Each of the 11 sulfur vacancies in this table has its maximum shift of a host atom, defect formation energy and outward shift of the neighbours given, calculated with r2SCAN in the unnamed plane-wave code.

| crystal | crystal structure | defect | max. shift of a host atom (Å) | defect formation energy (eV) | mean outward shift of neighbours (Å) |
|---|---|---|---|---|---|
| Mg3Cd3Te2S4 | Pm | S vacancy (next to 3 Cd and 1 Mg), cell of 23 atoms | 0.712 | 3.18 | -0.163 |
| CdHgS2 | R3m | S vacancy (next to 1 Cd and 3 Hg), cell of 27 atoms | 0.677 | 1.81 | -0.345 |
| Li3PS4 | I-42m | S vacancy, cell of 31 atoms | 0.677 | 1.93 | -0.279 |
| MgZn5S6 | Cm | S vacancy (site 1 of 6), cell of 35 atoms | 0.562 | 4.23 | -0.225 |
| SiS | – | S vacancy, sheet, cell of 47 atoms | 0.389 | 1.34 | -0.190 |
| BaZrS3 | Pnma | S vacancy (next to 1 Zr), cell of 39 atoms | 0.273 | 3.83 | 0.267 |
| Na2Cu4S3 | C2/m | S vacancy (site 3 of 3), cell of 35 atoms | 0.256 | 2.90 | -0.052 |
| NbCu3Se3S | R3m | S vacancy, cell of 31 atoms | 0.175 | 4.25 | -0.098 |
| NbReMoS6 | – | S vacancy (next to 2 Nb and 1 Re), sheet, cell of 26 atoms | 0.102 | 2.75 | -0.001 |
| W2MoS6 | – | S vacancy (next to 3 W), sheet, cell of 26 atoms | 0.080 | 3.08 | -0.033 |
| NaCrS2 | R-3m | S vacancy, cell of 27 atoms | 0.042 | 3.73 | 0.032 |

Crystals with a larger outward shift of the neighbours mostly have a smaller maximum shift of a host atom. Compare the S vacancy in BaZrS3 and the S vacancy in W2MoS6. The outward shift of the neighbours of the S vacancy in BaZrS3 is larger, 0.267 Å against -0.033 Å, but its maximum shift of a host atom is larger: 0.273 Å against 0.080 Å. The outward shift of the neighbours ranges from -0.345 Å for the S vacancy in CdHgS2 up to 0.267 Å for the S vacancy in BaZrS3.

The defects are neutral, and their energies are for atoms exchanged with the pure elements.